# Films that contain oxygen, computed band gap and ionisation energy

The following table contains the band gap and ionisation energy of 8 films that contain oxygen. All values are calculated, using vdW-DF-C09 in SIESTA. All calculations start from geometries relaxed with r2SCAN.

| crystal | crystal structure | film | band gap (eV) | ionisation energy (eV) |
|---|---|---|---|---|
| LiInSi2O6(001) | C2/c | 10.1 Å | 1.476 | 6.0 |
| HfSnO4(010) | Pnc2 | 9.8 Å | 2.333 | 7.6 |
| MgO(11-20) | wurtzite | 5.0 Å | 2.822 | 5.1 |
| SrHfO3(100) | Pnma | 5.8 Å | 3.352 | 4.7 |
| Y2HfO5(001) | Cmcm | 10.8 Å | 3.394 | 4.5 |
| CaLaAlO4(100) | I4mm | 3.7 Å | 3.610 | 4.6 |
| TaAlO4(110) | I4_1md | 4.6 Å | 3.936 | 8.0 |
| HfSiO4(110) | I4_1/amd | 4.6 Å | 3.966 | 7.8 |

Within this set, the ionisation energy shows no evident dependence on the band gap.